**Minimum direct gap and in-plane Young's modulus of single layers**

Below are minimum direct gap and in-plane Young's modulus for 9 single layers. The values were computed with r2SCAN, using the unnamed plane-wave code.

```
crystal     minimum direct gap (eV)  in-plane Young's modulus (N/m)
Ga6TeSe3S2                     2.53                           77.36
Al6TeSe3S2                     2.32                           76.56
In6TeSe3S2                     2.03                           53.06
Sn2BrN                         0.90                           58.31
MoS2                           1.76                          131.69
WO2                            2.15                          251.30
La2Se2O                        0.60                          163.55
SnSe2                          1.46                           64.18
ZnGa2S4                        1.81                          127.19
```

For these crystals, minimum direct gap and in-plane Young's modulus are not related in any evident way. Crystals that contain tellurium (3 of them) average 2.29 eV in minimum direct gap. The remaining crystals average 1.45 eV. The largest minimum direct gap belongs to Ga6TeSe3S2, at 2.53 eV. The smallest belongs to La2Se2O, at 0.60 eV.